The table below lists the minimum direct gap, ionisation energy and electron affinity of 10 films that contain tin, calculated with PBE in SIESTA.

```
crystal         crystal structure             film  minimum direct gap (eV)  ionisation energy (eV)  electron affinity (eV)
TiSnS4(110)                  Imma            7.6 Å                      0.5                    6.13                     5.6
GeSnO4(010)                  Cmmm           13.3 Å                      0.8                    7.37                     6.6
SnPb2S3(110)               I4/mmm           11.9 Å                      1.2                    4.32                     3.1
Ge3Sn(11-20)                  R3m  6.4 Å, H-capped                      1.2                    4.59                     3.5
Si2GeSnC2(010)                 Cm            3.4 Å                      1.4                    4.89                     3.6
GeSn(110)             zinc blende  4.4 Å, H-capped                      1.8                    4.90                     3.3
Na4SnS4(001)              P-42_1c           10.5 Å                      2.1                    5.71                     3.6
Sr2ZrSnO6(100)               I4/m            8.7 Å                      2.5                    5.60                     3.1
Zr2SiSnO8(100)              I-4m2            3.4 Å                      2.6                    6.53                     4.2
BaSnO2(010)                P2_1/c            5.5 Å                      2.9                    3.17                     0.3
```

As a tendency, a larger electron affinity went with a higher ionisation energy in this table. Comparing Ge3Sn(11-20) with Sr2ZrSnO6(100) gave an exception. Ge3Sn(11-20) had a larger electron affinity, 3.5 eV against 3.1 eV, and still an ionisation energy that was lower, 4.59 eV against 5.60 eV. Of the crystals in the table, GeSnO4(010) had the highest ionisation energy (7.37 eV) and BaSnO2(010) the lowest ionisation energy (3.17 eV).